Calculated volume per atom, band gap and formation energy for crystals that contain scandium

Each row of the table is one of 19 crystals that contain scandium, and the columns give the volume per atom, band gap and formation energy. These numbers were not measured but calculated, with r2SCAN+rVV10 in the unnamed plane-wave code.

```
crystal,structure,volume per atom (Å³),band gap (eV),formation energy (eV/atom)
ScB3N4,Imm2,9.6,0.0,-0.61
ScGaO3,R-3,10.6,4.9,-2.99
Sc2GaInO6,R3,11.3,4.4,-2.93
ScFe2BiO6,R3,11.7,0.9,-2.08
ScAlN2,Pna2_1,12.0,3.4,-1.79
Sc2PC2,I4/mmm,12.6,0.0,-0.61
LaScFeBiO6,R3,12.8,1.8,-2.69
ScAlSb2O6,R3m,12.8,3.6,-2.45
ScTaPb2O6,Amm2,13.6,3.3,-2.64
ScAuO2,P6_3/mmc,13.6,2.2,-2.47
ScN,zinc blende,14.4,2.8,-1.90
ScBP2,P-3m1,15.0,0.0,-0.50
Sc3GaO,Pm-3m,16.2,0.0,-1.70
MgSc2N,P6_3/mmc,17.7,0.0,-1.11
ScGe2SbS5,P3m1,21.2,0.9,-0.80
Lu3ScAu4Sn4,P-43m,23.3,0.2,-0.89
Sc2GeTe2S2,Imm2,24.8,0.0,-1.21
Sc2Ge2Te5,P-3m1,28.5,0.8,-0.77
ScPbPI2,P-6m2,39.3,1.0,-0.73
```

The formation energy spans a range from -2.99 eV/atom for ScGaO3 up to -0.50 eV/atom for ScBP2. These are the lowest and highest values in the table. Comparing any two crystals in the table, the one with the higher formation energy will usually have the smaller band gap. This is a general pattern rather than a rule without exceptions. One exception is given by ScPbPI2 and Sc3GaO, with values of formation energy of -0.73 eV/atom and -1.70 eV/atom and values of band gap of 1.0 eV and 0.0 eV. Here the crystal with the higher formation energy, ScPbPI2, has the larger band gap.